Calculated band gaps for crystals with the rock-salt structure

The table lists the band gaps of 8 crystals with the rock-salt structure, calculated with PBEsol in Elk. A relaxation with PBE provides the crystal structures used here. Unlike the other columns, the mean atomic mass follows directly from the formula.

```
crystal,mean atomic mass (u),band gap (eV)
NaF,20.99,5.962
LiCl,21.20,6.059
KF,29.05,5.838
RbF,52.23,5.385
SrS,59.84,2.390
CsF,75.95,5.127
HfN,96.25,0.000
SnSe,98.84,0.000
```

- The band gap decreases steadily along NaF 5.962 eV, KF 5.838 eV, RbF 5.385 eV, CsF 5.127 eV, where only one element moves down its group.
- Crystals with a higher mean atomic mass mostly have a smaller band gap.
- LiCl and NaF go against this tendency: LiCl has the higher mean atomic mass (21.20 u against 20.99 u), yet its band gap is larger (6.059 eV against 5.962 eV).
- The 4 crystals that contain fluorine have a mean band gap of 5.578 eV, the others one of 2.112 eV.

The band gaps here come from PBEsol, which usually gives smaller values than experiment.